Poisson's ratio and minimum optical phonon frequency for a set of crystals of space group Pm-3m

The values of Poisson's ratio and minimum optical phonon frequency in this table are calculated, not measured. They come from PET-OMat-S runs in UPET 0.3.1 for 18 crystals of space group Pm-3m.

| crystal | Poisson's ratio | min. optical phonon at Γ (cm⁻¹) |
|---|---|---|
| BaB6 | 0.127 | 179 |
| Sc3AlC | 0.177 | 183 |
| Mg3PCl3 | 0.229 | 87 |
| HfTa3C4 | 0.237 | 146 |
| Sc3InB | 0.242 | 117 |
| GaIn3Br3 | 0.254 | 24 |
| Ta3NbC4 | 0.264 | 140 |
| Ta3MoC4 | 0.265 | 65 |
| Zn4TeSe3 | 0.272 | -72 |
| Hf3InN4 | 0.278 | 121 |
| La3MnBr3 | 0.287 | 28 |
| Co4N | 0.298 | 107 |
| Hf3SiN4 | 0.316 | -421 |
| MgIr3N | 0.347 | -154 |
| MnIr3N | 0.349 | -177 |
| Mn4P | 0.352 | -129 |
| TiMo3N4 | 0.389 | -377 |
| Nb15In | 0.443 | 88 |

The minimum optical phonon frequency is highest for Sc3AlC, with 183 cm⁻¹. It is lowest for Hf3SiN4, with -421 cm⁻¹. Crystals with a higher Poisson's ratio mostly have a lower minimum optical phonon frequency. The tendency has exceptions. Co4N and GaIn3Br3 do not fit the tendency. The Poisson's ratio is 0.298 for Co4N and 0.254 for GaIn3Br3. The minimum optical phonon frequency is 107 cm⁻¹ for Co4N and 24 cm⁻¹ for GaIn3Br3, so the minimum optical phonon frequency of Co4N is higher. Imaginary phonon frequencies are given here as negative numbers. A frequency of this kind means that the structure is unstable in this form.